Films that contain sulfur and their band gap and electron affinity

SIESTA was used with revPBE for all entries. The table holds band gap and electron affinity. It covers 6 films that contain sulfur. The crystal structures were relaxed beforehand with PBEsol.

```
crystal          crystal structure                    film  band gap (eV)  electron affinity (eV)
CdHgTeS(11-20)                 R3m                   4.4 Å            2.1                   3.245
Zr2SO3(100)                      –  10 Å, S at the surface            1.4                   4.982
Cd3TeSeS(11-20)               P3m1                   4.3 Å            2.4                   3.195
CaFeSO(11-20)               P6_3mc                   3.7 Å            0.5                   3.048
Si5S2O8(10-10)                   –   7 Å, S at the surface            1.3                   5.083
Hf2SN2(11-20)             P6_3/mmc                   5.3 Å            1.4                   4.544
```

The top value of the band gap belongs to Cd3TeSeS(11-20): 2.4 eV. The bottom value belongs to CaFeSO(11-20): 0.5 eV. The electron affinity and the band gap show no clear relation in this table.